### Calculated density, mean nearest-neighbour distance and formation energy for crystals of space group P4/mmm

The table holds calculated density, mean nearest-neighbour distance and formation energy. It covers 13 crystals of space group P4/mmm. The calculations used PBEsol in VASP 6.6.1.

| crystal | density (g/cm³) | mean nearest-neighbour distance (Å) | formation energy (eV/atom) |
|---|---|---|---|
| LaYSc2O6 | 5.361 | 2.1648 | -3.3081 |
| HfTiO4 | 8.144 | 2.1124 | -3.2337 |
| ZrNbO4 | 6.567 | 2.1567 | -2.9763 |
| BaZr3O6 | 6.035 | 2.2004 | -2.8231 |
| Zr2AuSbO6 | 7.388 | 2.1893 | -2.0291 |
| SrZrCo2O6 | 6.543 | 1.9829 | -2.0121 |
| LuYN2 | 8.882 | 2.3893 | -1.9621 |
| TiGe3O6 | 5.519 | 2.0261 | -1.6724 |
| VMoN2 | 7.851 | 2.0982 | -0.7034 |
| CaSnPb2 | 8.545 | 3.3997 | -0.3953 |
| TaNbSi2 | 8.263 | 2.5491 | -0.1687 |
| InAg6Au | 11.571 | 2.8715 | -0.0541 |
| Mn2GaAu | 10.776 | 2.6682 | -0.0142 |

The highest density belongs to InAg6Au, at 11.571 g/cm³. The lowest density belongs to LaYSc2O6, at 5.361 g/cm³. As a rule, the density is higher where the mean nearest-neighbour distance is larger. The rule is not strict. Not every pair fits. For BaZr3O6 the mean nearest-neighbour distance is 2.2004 Å and the density is 6.035 g/cm³. For HfTiO4 they are 2.1124 Å and 8.144 g/cm³. The density of BaZr3O6 is lower, although its mean nearest-neighbour distance is larger. LaYSc2O6 and SrZrCo2O6 form a further exception. With 2.1648 Å, LaYSc2O6 has a larger mean nearest-neighbour distance than SrZrCo2O6 with 1.9829 Å. But the density of LaYSc2O6 is lower: 5.361 g/cm³ for LaYSc2O6, 6.543 g/cm³ for SrZrCo2O6. For the 7 crystals that contain oxygen, the density averages 6.508 g/cm³. The remaining crystals average 9.315 g/cm³.